**Computed band gaps, crystals that contain oxygen**

The table gives band gaps for 7 crystals that contain oxygen, calculated with WC in Quantum ESPRESSO 7.5. The structures used here were relaxed in advance at the PBEsol level. Mean atomic mass is not a calculated result. It follows from the formula.

```
crystal    structure  mean atomic mass (u)  band gap (eV)
GaInCdO4         R3m                    52           0.61
V2AuSbO7          C2                    48           1.82
LiO            P-62m                    11           1.94
ZnSnO3           R3c                    46           1.18
MgZnMo2O8         P2                    34           2.40
Ca2ScSbO6       I4/m                    34           3.83
SrCaAu4O8        I-4                    75           1.65
```

At the top of the range in band gap stands Ca2ScSbO6, with 3.83 eV. At the bottom stands GaInCdO4, with 0.61 eV. Broadly, as the band gap rises here, the mean atomic mass falls. Ca2ScSbO6 goes against this. Its band gap is larger than that of LiO (3.83 eV against 1.94 eV), yet its mean atomic mass is higher (34 u against 11 u).